# Calculated band gap and formation energy of crystals that contain oxygen

This entry covers 15 crystals that contain oxygen. Their band gap and formation energy were calculated with r2SCAN, using VASP. The mean atomic mass is not a calculated result. It follows from the formula.

\begin{tabular}{lrrr}
\hline
crystal & mean atomic mass (u) & band gap (eV) & formation energy (eV/atom) \\
\hline
NaMgAlO3 (C2/c) & 20.38 & 3.377 & -2.57 \\
Ba4Nb2O9 (P-3m1) & 58.61 & 3.474 & -3.17 \\
CdCu2GeO4 (I4mm) & 47.02 & 0.000 & -0.84 \\
ScAlGa2O6 (Cm) & 30.74 & 3.731 & -2.77 \\
CaIrO3 (Cmcm) & 56.06 & 0.000 & -1.90 \\
Na2LiRh3O6 (C2/m) & 38.14 & 1.721 & -1.41 \\
Ti2NbWO8 (Cm) & 41.71 & 0.000 & -2.84 \\
ScAsO4 (Cmmm) & 30.65 & 1.438 & -2.36 \\
MgIr2O4 (spinel) & 67.53 & 1.558 & -1.22 \\
MoTe3O12 (P4/mmm) & 41.92 & 0.729 & -1.16 \\
Zn2AlInO5 (P6\_3/mmc) & 39.17 & 2.144 & -2.18 \\
Mg3Al2SnO8 (Cm) & 26.68 & 3.671 & -2.88 \\
TaHO2 (P4/mmm) & 53.49 & 1.751 & -1.98 \\
SrHfAl2O6 (I-42m) & 41.61 & 3.714 & -3.36 \\
InCuSiO4 (I2\_12\_12\_1) & 38.64 & 0.000 & -1.90 \\
\hline
\end{tabular}

A larger band gap usually goes with a lower formation energy here. This is a tendency, not a strict rule. Compare Na2LiRh3O6 with Ti2NbWO8. The band gap of Na2LiRh3O6 is larger, at 1.721 eV versus 0.000 eV. Its formation energy, at -1.41 eV/atom versus -2.84 eV/atom, is higher all the same. ScAlGa2O6 too goes against the tendency when set beside Ba4Nb2O9. It has the larger band gap of the two, 3.731 eV compared with 3.474 eV for Ba4Nb2O9. Its formation energy, -2.77 eV/atom, is higher than the -3.17 eV/atom found for Ba4Nb2O9. The 5 crystals that contain aluminium have a mean band gap of 3.327 eV. The others have a mean of 1.067 eV.